A table of point defects in crystals that contain molybdenum with their substitution energy and change in volume per atom

The table below lists the substitution energy and change in volume per atom of 7 point defects in crystals that contain molybdenum, as calculated with rVV10 in the unnamed code.

```json
[
  {"crystal": "MoO3", "crystal structure": "P2_1/m", "defect": "H-doped, cell of 32 atoms", "substitution energy (eV)": 3.5, "change in volume (%)": -0.25},
  {"crystal": "TiMo3Te2Se6", "crystal structure": "Imm2", "defect": "As-doped, cell of 24 atoms", "substitution energy (eV)": 1.3, "change in volume (%)": -0.30},
  {"crystal": "WMo3Te4S4", "crystal structure": "P3m1", "defect": "P-doped, cell of 48 atoms", "substitution energy (eV)": 1.3, "change in volume (%)": -0.26},
  {"crystal": "WMo2Te4Se2", "crystal structure": "P-6m2", "defect": "Bi-doped, cell of 36 atoms", "substitution energy (eV)": 1.3, "change in volume (%)": 0.08},
  {"crystal": "Mo2TeSeS2", "crystal structure": "P3m1", "defect": "As-doped, cell of 36 atoms", "substitution energy (eV)": 1.1, "change in volume (%)": -0.66},
  {"crystal": "WMo3Te6Se2", "crystal structure": "Imm2", "defect": "P-doped, cell of 24 atoms", "substitution energy (eV)": 0.9, "change in volume (%)": -0.71},
  {"crystal": "WMoTe4", "crystal structure": "P-6m2", "defect": "Se-doped, cell of 24 atoms", "substitution energy (eV)": -0.6, "change in volume (%)": -1.12}
]
```

The change in volume per atom ranges from −1.12 % for Se-doped WMoTe4 to 0.08 % for Bi-doped WMo2Te4Se2. A larger change in volume per atom is generally accompanied by a higher substitution energy in this table. The tendency does not hold in every case. Compare Bi-doped WMo2Te4Se2 and H-doped MoO3: the former has the larger change in volume per atom (0.08 % against −0.25 %), but its substitution energy is lower (1.3 eV against 3.5 eV).

We treat the defects as neutral and give their energies for the exchange of atoms with the pure elements.